# Density, formation energy and mean nearest-neighbour distance for a set of crystals of three elements

Calculations with SevenNet-l3i5 in SevenNet give the density, formation energy and mean nearest-neighbour distance of the 13 crystals of three elements listed here.

```
crystal	density (g/cm³)	formation energy (eV/atom)	mean nearest-neighbour distance (Å)
Ga2InP3 (Cm)	4.2	-0.3441	2.41
Mg2Sn2As3 (R3m)	5.1	-0.2219	2.76
Cr5Te3S5 (Cm)	5.2	-0.4873	2.45
ZrNi2Si2 (I4/mmm)	6.4	-0.8302	2.40
YTaO4 (Cmc2_1)	6.8	-3.1839	2.02
CaSn2Pb (P4/mmm)	7.1	-0.3480	3.43
NaBiO2 (R-3m)	7.1	-1.3138	2.46
Pd4Si3Ge (Pm)	7.8	-0.5155	2.48
HfTi2N3 (P2_1/m)	8.5	-1.7644	2.14
Zr2HfC3 (I4/mmm)	8.5	-0.9107	2.35
Cu5AgSn2 (Pmm2)	9.0	0.0160	2.67
ZrHf2C3 (Cmmm)	10.5	-0.9526	2.33
ZnCd2Pt (P4/mmm)	11.0	-0.1818	2.81
```

The mean nearest-neighbour distance generally follows the formation energy. A higher formation energy usually comes with a larger mean nearest-neighbour distance, though not in every case. The trend does not hold everywhere. Compared with Pd4Si3Ge, Ga2InP3 has a higher formation energy (-0.3441 eV/atom against -0.5155 eV/atom), but its mean nearest-neighbour distance is smaller (2.41 Å against 2.48 Å). For Ga2InP3 the formation energy is -0.3441 eV/atom and for CaSn2Pb it is -0.3480 eV/atom, almost the same. Their mean nearest-neighbour distance, at 2.41 Å and 3.43 Å, is clearly different. Of the crystals in the table, Cu5AgSn2 has the highest formation energy at 0.0160 eV/atom, and YTaO4 has the lowest, at -3.1839 eV/atom. A mean formation energy of -0.1846 eV/atom is found for the 3 crystals that contain tin, against -1.0484 eV/atom for all other entries.